Set: 8 crystals of space group Cm that contain oxygen. Quantities: band gaps. Source: r2SCAN calculations in GPAW 26.7.0. The mean atomic mass was not computed in these runs. It is set by the composition.

```
crystal	mean atomic mass (u)	band gap (eV)
Sc4HfSi2GeO14	32	4.952
LaLu5Al2O12	63	4.615
LaLu5ScAlO12	64	4.443
Zr2HfSiO8	43	4.046
ScZn2Al3O8	27	3.486
ZrSi4Ge2SnO16	30	3.347
ReW3O12	58	0.000
TiNbO4	34	0.000
```

The band gap and the mean atomic mass show no clear relation in this table. Group 1: the 3 crystals that contain scandium, mean band gap 4.294 eV. Group 2: all others, mean band gap 2.402 eV.